# Calculated minimum direct gaps of crystals that contain oxygen

This table holds calculated minimum direct gaps for 14 crystals that contain oxygen, obtained with r2SCAN+rVV10 in VASP 6.6.1. The structures had been relaxed beforehand with PBE. The mean atomic mass was derived from the formula rather than computed.

| crystal | structure | mean atomic mass (u) | minimum direct gap (eV) |
|---|---|---|---|
| SrHf2SnO6 | P4/mmm | 65.93 | 3.3 |
| LaTaO4 | P2_1/c | 63.98 | 4.0 |
| PbTiO3 | cubic perovskite | 60.61 | 2.0 |
| GaAgO2 | I-42d | 52.40 | 0.4 |
| LaAsO3 | P2_1/m | 52.37 | 3.0 |
| ZnCdSnO4 | Pmma | 51.50 | 0.9 |
| PbCO4 | I4_1md | 47.20 | 0.3 |
| CaLa2TiO6 | R-3 | 46.18 | 3.7 |
| LuAlGa2O6 | R3 | 43.74 | 4.1 |
| MgZnCdO3 | Imm2 | 41.68 | 1.1 |
| Sr2ZrTiO6 | Amm2 | 41.03 | 2.9 |
| Ga2O3 | C2/m | 37.49 | 2.6 |
| V2CdO6 | Fm-3m | 34.48 | 0.2 |
| ScAlO3 | I4/mcm | 23.99 | 3.2 |

At the top of the range in minimum direct gap stood LuAlGa2O6 with 4.1 eV, and at the bottom V2CdO6 with 0.2 eV. In this set, the mean atomic mass did not follow the minimum direct gap in any recognisable pattern. Across the table, the 3 crystals that contain cadmium had a mean minimum direct gap of 0.7 eV, and the others one of 2.7 eV.

The calculations gave no answer on whether each of these crystals can be made. Some have been described only on paper.